**Results for crystals of space group P-62m that contain platinum: mean nearest-neighbour distance, lattice parameter c, formation energy and density of states near the Fermi level**

Using GPAW 26.7.0 with PBEsol, I calculated the mean nearest-neighbour distance, lattice parameter c, formation energy and density of states near the Fermi level of 6 crystals of space group P-62m that contain platinum, as listed below.

```
crystal   mean nearest-neighbour distance (Å)  c (Å)  formation energy (eV/atom)  DOS within 0.2 eV of the Fermi level (states/eV per atom)
YInPt                                    2.85  3.804                     −1.0303                                                        0.7
YMgPt                                    2.82  4.057                     −0.9167                                                        0.7
YGaPt                                    2.75  3.734                     −1.1035                                                        0.7
PtRu2                                    2.67  4.339                      0.0611                                                        1.1
Pt6SiGe2                                 2.48  3.549                     −0.4922                                                        0.2
PdPtSi                                   2.44  3.601                     −0.7516                                                        0.2
```

Crystals with a higher density of states near the Fermi level mostly had a larger lattice parameter c as well. Of all the crystals in the table, PtRu2 came out with the largest lattice parameter c, 4.339 Å, while Pt6SiGe2 came out with the smallest lattice parameter c, 3.549 Å.